Calculated volume per atom, density and Poisson's ratio for crystals of two elements

The volume per atom, density and Poisson's ratio shown here were obtained from SCAN calculations in VASP for 18 crystals of two elements.

| crystal | volume per atom (Å³) | density (g/cm³) | Poisson's ratio |
|---|---|---|---|
| ZrC (rock salt) | 13.0 | 6.6 | 0.20 |
| SnTe (rock salt) | 31.9 | 6.4 | 0.22 |
| PbTe (rock salt) | 34.3 | 8.1 | 0.24 |
| AlAs (zinc blende) | 22.8 | 3.7 | 0.25 |
| ZrN (rock salt) | 12.0 | 7.3 | 0.25 |
| AlAs (wurtzite) | 22.8 | 3.7 | 0.26 |
| InN (rock salt) | 12.6 | 8.5 | 0.26 |
| GaAs (zinc blende) | 22.7 | 5.3 | 0.26 |
| PbSe (rock salt) | 29.1 | 8.2 | 0.27 |
| KI (rock salt) | 44.0 | 3.1 | 0.28 |
| NaI (rock salt) | 33.1 | 3.8 | 0.29 |
| ZrRu (CsCl type) | 17.3 | 9.2 | 0.29 |
| HfO2 (P4_2/mnm) | 12.3 | 9.5 | 0.29 |
| InAs (zinc blende) | 28.2 | 5.6 | 0.31 |
| ScAg (CsCl type) | 19.5 | 6.5 | 0.32 |
| AlPd (CsCl type) | 13.9 | 7.9 | 0.34 |
| CaPd (CsCl type) | 21.4 | 5.7 | 0.39 |
| GaAu3 (Cu3Au type) | 16.7 | 16.4 | 0.49 |

At the top end, the Poisson's ratio of GaAu3 was 0.49. At the bottom end was ZrC, with a Poisson's ratio of 0.20. Within this set of crystals, density and Poisson's ratio showed no clear connection.